Calculations with r2SCAN in VASP supplied the mean nearest-neighbour distance and maximum atomic spin moment for the 15 crystals that contain nickel listed here. Mean atomic masses follow from the chemical formulas and are therefore not computed quantities.

```json
[
  {"crystal": "MnFeCo2Ni4", "structure": "Pmm2", "mean nearest-neighbour distance (Å)": 2.477, "mean atomic mass (u)": 57.9, "max. spin moment of an atom (μB)": 3.59},
  {"crystal": "Mn4Fe8CoNi3", "structure": "I4mm", "mean nearest-neighbour distance (Å)": 2.471, "mean atomic mass (u)": 56.3, "max. spin moment of an atom (μB)": 3.44},
  {"crystal": "FeCoNi3Pd3", "structure": "P4mm", "mean nearest-neighbour distance (Å)": 2.517, "mean atomic mass (u)": 76.3, "max. spin moment of an atom (μB)": 3.38},
  {"crystal": "FeNiCu5Pt", "structure": "Amm2", "mean nearest-neighbour distance (Å)": 2.517, "mean atomic mass (u)": 78.4, "max. spin moment of an atom (μB)": 3.23},
  {"crystal": "FeNi3", "structure": "I4/mmm", "mean nearest-neighbour distance (Å)": 2.472, "mean atomic mass (u)": 58.0, "max. spin moment of an atom (μB)": 3.13},
  {"crystal": "Fe3Co2Ni7", "structure": "P-4m2", "mean nearest-neighbour distance (Å)": 2.466, "mean atomic mass (u)": 58.0, "max. spin moment of an atom (μB)": 3.07},
  {"crystal": "Fe2Ni", "structure": "Cmme", "mean nearest-neighbour distance (Å)": 2.423, "mean atomic mass (u)": 56.8, "max. spin moment of an atom (μB)": 2.80},
  {"crystal": "Fe3CoNi4B4", "structure": "Amm2", "mean nearest-neighbour distance (Å)": 2.098, "mean atomic mass (u)": 42.0, "max. spin moment of an atom (μB)": 2.60},
  {"crystal": "In3Co3Ni2Pd4", "structure": "P3m1", "mean nearest-neighbour distance (Å)": 2.589, "mean atomic mass (u)": 88.7, "max. spin moment of an atom (μB)": 2.10},
  {"crystal": "CoNiCuPd", "structure": "Pmm2", "mean nearest-neighbour distance (Å)": 2.490, "mean atomic mass (u)": 71.9, "max. spin moment of an atom (μB)": 2.08},
  {"crystal": "Co3Ni2Pt2", "structure": "I4/mmm", "mean nearest-neighbour distance (Å)": 2.501, "mean atomic mass (u)": 97.8, "max. spin moment of an atom (μB)": 2.06},
  {"crystal": "BaNiF4", "structure": "Cmc2_1", "mean nearest-neighbour distance (Å)": 2.088, "mean atomic mass (u)": 45.3, "max. spin moment of an atom (μB)": 1.77},
  {"crystal": "Co3Ni3PtW", "structure": "P-4m2", "mean nearest-neighbour distance (Å)": 2.537, "mean atomic mass (u)": 91.5, "max. spin moment of an atom (μB)": 1.68},
  {"crystal": "CoNiSi", "structure": "half-Heusler", "mean nearest-neighbour distance (Å)": 2.314, "mean atomic mass (u)": 48.6, "max. spin moment of an atom (μB)": 1.66},
  {"crystal": "RbNiI3", "structure": "P6_3/mmc", "mean nearest-neighbour distance (Å)": 3.013, "mean atomic mass (u)": 105.0, "max. spin moment of an atom (μB)": 1.41}
]
```

In this table, the maximum atomic spin moment and the mean atomic mass show no clear relation to each other.